The table lists the elastic constant C13, elastic constant C11 and shear modulus of 8 crystals of four elements, all calculated with PET-OMAD-S in UPET.

| crystal | C13 (GPa) | C11 (GPa) | shear modulus (GPa) |
|---|---|---|---|
| Cd4Te2SeS (R3m) | 32 | 69.62 | 15 |
| Cs2CuAsBr6 (P4/mmm) | 18 | 60.16 | 16 |
| Cu2AgAuSn2 (I4mm) | 76 | 126.65 | 20 |
| CdPb3Se3S (R3m) | 45 | 79.16 | 21 |
| Mg2ZnAsP (P3m1) | 35 | 121.60 | 31 |
| AlGa2In3N6 (P3m1) | 92 | 243.70 | 68 |
| ZrTa4WC6 (P3m1) | 224 | 499.57 | 158 |
| TiW3C2N2 (P3m1) | 177 | 580.85 | 199 |

The highest elastic constant C13 in the table, 224 GPa, was found for ZrTa4WC6. The lowest, 18 GPa, was found for Cs2CuAsBr6. In most cases, a higher elastic constant C13 went with a higher elastic constant C11. CdPb3Se3S and Mg2ZnAsP went against this. With an elastic constant C13 of 45 GPa, CdPb3Se3S exceeded Mg2ZnAsP, at 35 GPa, yet the elastic constant C11 of CdPb3Se3S was 79.16 GPa and thus lower than the 121.60 GPa of Mg2ZnAsP.

Some of these crystals exist only on paper, and calculations of this kind could not show whether all of them can be made.